### Mean nearest-neighbour distance and formation energy of crystals of space group Amm2 that contain tungsten

The mean nearest-neighbour distance and formation energy given here for 9 crystals of space group Amm2 that contain tungsten are calculated values, obtained with r2SCAN in VASP 6.6.1.

| crystal | mean nearest-neighbour distance (Å) | formation energy (eV/atom) |
|---|---|---|
| W3MoO12 | 1.82 | -2.25 |
| TiAl4W | 2.67 | -0.24 |
| RuW | 2.67 | 0.09 |
| TaVWN3 | 2.15 | -0.97 |
| Cu5IrWMo | 2.54 | 0.25 |
| NbWSi4 | 2.59 | -0.11 |
| WMoSi3Ge | 2.60 | -0.27 |
| AgRu5WMo | 2.68 | 0.15 |
| TaWMo2P4 | 2.46 | -0.70 |

A general tendency is observed for the formation energy and the mean nearest-neighbour distance to rise together. An exception is formed by Cu5IrWMo and TiAl4W: Cu5IrWMo has the higher formation energy (0.25 eV/atom against -0.24 eV/atom), yet its mean nearest-neighbour distance is smaller (2.54 Å against 2.67 Å). Among the crystals listed, AgRu5WMo has the largest mean nearest-neighbour distance, at 2.68 Å, and W3MoO12 the smallest, at 1.82 Å.